# Crystals of four elements compared by maximum zone-centre phonon frequency without LO shift, longitudinal speed of sound, minimum optical phonon frequency and elastic constant C13

The table lists maximum zone-centre phonon frequency without LO shift, longitudinal speed of sound, minimum optical phonon frequency and elastic constant C13 for 16 crystals of four elements, calculated with PET-OMat-S in UPET 0.3.1.

```
crystal,structure,"max. phonon at Γ, no LO shift (cm⁻¹)",longitudinal speed of sound (km/s),min. optical phonon at Γ (cm⁻¹),C13 (GPa)
MnZnSn2O6,R3,578,5.6,104.58,82
HfWCN,P3m1,723,6.3,129.37,132
V3WSi2C2,P3m1,646,7.1,98.75,162
LiAgPbN2,P-4m2,452,3.5,12.13,40
GaIn4Sb3As2,R3m,203,3.6,25.13,23
HfTi3Al2C2,P3m1,632,6.9,74.84,59
Hg2GeSnAs4,I-4,230,3.5,20.20,43
MgCd2Se2S,P3m1,261,4.4,45.07,41
CaMg2AsP,P3m1,298,6.0,129.81,25
Ni2PtRu2Si10,R3m,362,5.6,41.16,127
Y4AlInN6,P3m1,724,5.9,55.90,102
BaHfPCl,R3m,328,3.3,83.71,28
Ti2Pt2SiGe,R3m,331,5.1,80.61,104
YScIn2N4,I-4m2,507,6.6,128.66,121
MnFe3Pd2Pt2,P4mm,244,4.5,56.33,129
Hf2Nb2CrN5,I4/mmm,573,6.1,-142.84,138
```

The longitudinal speed of sound and the maximum zone-centre phonon frequency without LO shift tend to rise together: a higher longitudinal speed of sound usually comes with a higher maximum zone-centre phonon frequency without LO shift. Compare CaMg2AsP with LiAgPbN2. With 6.0 km/s, CaMg2AsP has a higher longitudinal speed of sound than LiAgPbN2 (3.5 km/s), and still its maximum zone-centre phonon frequency without LO shift of 298 cm⁻¹ is lower than that of LiAgPbN2, which is 452 cm⁻¹. The longitudinal speed of sound hardly differs between CaMg2AsP and Hf2Nb2CrN5, at 6.0 km/s and 6.1 km/s, while the maximum zone-centre phonon frequency without LO shift is 298 cm⁻¹ for CaMg2AsP and 573 cm⁻¹ for Hf2Nb2CrN5. For the maximum zone-centre phonon frequency without LO shift, the two ends of the table are GaIn4Sb3As2 at 203 cm⁻¹ and Y4AlInN6 at 724 cm⁻¹. The 3 crystals that contain carbon have a mean maximum zone-centre phonon frequency without LO shift of 667 cm⁻¹. The others average 392 cm⁻¹.

We record imaginary phonon frequencies as negative numbers in the table. A structure with any of these is not stable in this form.